## Calculated mean nearest-neighbour distance and transverse speed of sound of crystals that contain silicon

Below are the mean nearest-neighbour distance and transverse speed of sound of 12 crystals that contain silicon. They were calculated, not measured. The method was PET-OMat-S, and the program was UPET. Mean atomic masses come from the formulas alone. No calculation was needed for them.

| crystal | mean nearest-neighbour distance (Å) | mean atomic mass (u) | transverse speed of sound (km/s) |
|---|---|---|---|
| SiGe3Sn6 (Pm) | 2.65 | 95.8 | 2.256 |
| ZnSiSb2 (I-42d) | 2.63 | 84.2 | 2.505 |
| TaMoSi3Ge (P4mm) | 2.65 | 72.3 | 4.063 |
| NiRuSiGe (P2_1) | 2.39 | 65.1 | 2.977 |
| CoNi2PdSi2Ge2 (Pm) | 2.35 | 60.5 | 2.826 |
| TaSiC2 (Pm) | 1.95 | 58.3 | 3.038 |
| CoNiSiGe (Pm) | 2.31 | 54.6 | 3.096 |
| V2NiRuSi2 (R3m) | 2.40 | 53.0 | 3.189 |
| Co4Si3Ge (Pm) | 2.29 | 49.1 | 3.549 |
| V2Mo2Si7Ge (Cm) | 2.59 | 46.9 | 4.879 |
| Si7Sn (Amm2) | 2.39 | 39.4 | 4.109 |
| Si6SnC (Cm) | 2.18 | 37.4 | 3.993 |

Where the transverse speed of sound is higher, the mean atomic mass is mostly lower. Compare TaMoSi3Ge with CoNiSiGe. TaMoSi3Ge has the higher transverse speed of sound of the two, 4.063 km/s against 3.096 km/s. Its mean atomic mass is still higher, 72.3 u against 54.6 u. This pair is an exception.